Band gap, ionisation energy and electron affinity of single layers that contain oxygen

The table lists band gap, ionisation energy and electron affinity for 6 single layers that contain oxygen, calculated with LDA in GPAW 26.7.0. All structures had been relaxed with r2SCAN+rVV10 before these calculations.

| crystal | band gap (eV) | ionisation energy (eV) | electron affinity (eV) |
|---|---|---|---|
| CdH2O2 | 2.2 | 4.56 | 2.4 |
| SnO | 2.5 | 5.66 | 3.1 |
| HfSnO3 | 3.4 | 5.73 | 2.3 |
| GeO | 2.0 | 5.83 | 3.8 |
| SnPHO3 | 4.0 | 6.18 | 2.2 |
| B2O3 | 5.1 | 7.42 | 2.3 |

Ionisation energy spans from 4.56 eV for CdH2O2 to 7.42 eV for B2O3. On the whole, band gap follows ionisation energy: the higher the ionisation energy, the larger the band gap, with exceptions. GeO and SnO go against this: GeO has the higher ionisation energy (5.83 eV against 5.66 eV) but the smaller band gap (2.0 eV against 2.5 eV). HfSnO3 and GeO differ little in ionisation energy, 5.73 eV against 5.83 eV, yet clearly in band gap, 3.4 eV against 2.0 eV.